Overview of the calculated densities of states near the Fermi level of crystals of two elements

The table collects the calculated densities of states near the Fermi level of 10 crystals of two elements, obtained with TM as implemented in VASP 6.6.1. The crystal structures had previously been relaxed with r2SCAN. The mean atomic mass listed in the table is obtained from the formula alone, not from the calculations.

| crystal | structure | DOS within 0.2 eV of the Fermi level (states/eV per atom) | mean atomic mass (u) |
|---|---|---|---|
| NbAl3 | I4/mmm | 0.2 | 43.5 |
| V5Si | Cmmm | 0.9 | 47.1 |
| V5In | Cmmm | 0.8 | 61.6 |
| CuAg | P2_1/m | 0.3 | 85.7 |
| NbRh | P4/mmm | 0.8 | 97.9 |
| Zr2Sb | I4/mmm | 0.7 | 101.4 |
| Hf5N4 | R-3m | 0.5 | 105.4 |
| Ta2Ni3 | P4/nmm | 0.5 | 107.6 |
| Nb3Au2 | I4/mmm | 0.7 | 134.5 |
| WMo | P4/nmm | 0.5 | 139.9 |

The highest density of states near the Fermi level in the table is found for V5Si (0.9 states/eV per atom), and the lowest density of states near the Fermi level for NbAl3 (0.2 states/eV per atom). For the crystals considered here, density of states near the Fermi level and mean atomic mass vary largely independently of each other.